The table below lists the calculated maximum gap near the Fermi level and maximum atomic spin moment of 7 point defects in crystals that contain gallium. All values were obtained with r2SCAN in VASP 6.6.1.

| crystal | crystal structure | defect | max. gap near the Fermi level (eV) | max. spin moment of an atom (μB) |
|---|---|---|---|---|
| MnGa2Se4 | I-4 | 10% Ge | 0.749 | 4.381 |
| Ga2O3 | C2/m | 8.33% Ni | 0.850 | 0.868 |
| Al3Ga2InN6 | Cm | Al vacancy (site 2 of 3), cell of 35 atoms | 1.347 | 0.504 |
| GaInCu2O4 | C2/m | Cu vacancy, cell of 31 atoms | 0.922 | 0.162 |
| AlGaO3 | R32 | 12.5% Zn | 4.391 | 0.114 |
| Al2GaAsP2 | I-4m2 | 10% Pb | 1.140 | 0.111 |
| AlGa3O6 | R3 | Zn-doped, cell of 40 atoms | 3.930 | 0.108 |

The spread in maximum gap near the Fermi level is bounded by MnGa2Se4 with 10% Ge, at 0.749 eV, and AlGaO3 with 12.5% Zn, at 4.391 eV. A larger maximum gap near the Fermi level usually goes along with a smaller maximum atomic spin moment, although the pattern is not strict. The tendency does not hold everywhere. For the Al vacancy in Al3Ga2InN6, the maximum gap near the Fermi level is 1.347 eV, above the 0.922 eV of the Cu vacancy in GaInCu2O4, but the maximum atomic spin moment of the Al vacancy in Al3Ga2InN6, 0.504 μB, is larger than that of the Cu vacancy in GaInCu2O4, 0.162 μB. The 4 crystals that contain aluminium have a mean maximum gap near the Fermi level of 2.702 eV, the others one of 0.840 eV.